### Crystals of space group F-43m compared by density, band gap and lattice parameter a

For 9 crystals of space group F-43m, the density, band gap and lattice parameter a below were computed with rSCAN using GPAW.

| crystal | density (g/cm³) | band gap (eV) | a (Å) |
|---|---|---|---|
| TiGeO4 | 2.25 | 4.8 | 8.170 |
| Li6AsClO5 | 2.58 | 4.6 | 8.417 |
| Mg4SiSnO8 | 4.26 | 4.0 | 8.341 |
| BaCaScTaO6 | 6.18 | 3.6 | 8.126 |
| KLaHfTiO6 | 6.48 | 2.9 | 8.005 |
| Cd4SiSnO8 | 6.73 | 1.2 | 8.943 |
| LiMg2Ge | 2.84 | 0.0 | 6.690 |
| Li2AlPt | 7.15 | 0.0 | 6.029 |
| Mg2AuGe | 7.08 | 0.0 | 6.683 |

In most pairs of crystals, the one with the higher density has the smaller band gap. Compare KLaHfTiO6 and LiMg2Ge: the density is 6.48 g/cm³ against 2.84 g/cm³, so higher for KLaHfTiO6, but the band gap of KLaHfTiO6, 2.9 eV, is larger than the 0.0 eV of LiMg2Ge. The highest density belongs to Li2AlPt (7.15 g/cm³), the lowest to TiGeO4 (2.25 g/cm³).